For 6 crystals of space group P6mm, the lattice parameter c, volume per atom and transverse speed of sound were computed at the PET-OMat-S level with UPET. The results are collected in the table.

| crystal | c (Å) | volume per atom (Å³) | transverse speed of sound (km/s) |
|---|---|---|---|
| ZrCo6Si5Ge | 7.5659 | 12.240 | 4.2 |
| HfCo6SiGe5 | 7.7655 | 13.002 | 3.3 |
| ZrCo6SiGe5 | 7.7714 | 13.076 | 3.5 |
| YV3Mn3Ge6 | 8.3034 | 15.039 | 3.7 |
| YHf3Mn3Ge6 | 8.4142 | 17.844 | 2.5 |
| YTa3Mn3Ge6 | 8.4260 | 16.789 | 2.9 |

Where the volume per atom is larger, the transverse speed of sound is, as a rule, lower. Against this trend, the transverse speed of sound of YV3Mn3Ge6 (3.7 km/s) is higher than that of HfCo6SiGe5 (3.3 km/s), even though the volume per atom of YV3Mn3Ge6 (15.039 Å³) is larger than that of HfCo6SiGe5 (13.002 Å³). The mean transverse speed of sound amounts to 3.7 km/s among the 3 crystals that contain silicon and to 3.0 km/s among the rest. Among the crystals listed, ZrCo6Si5Ge has the highest transverse speed of sound, at 4.2 km/s, and YHf3Mn3Ge6 the lowest, at 2.5 km/s.

Whether each of these crystals can actually be made is not shown by such calculations, and some are known only on paper.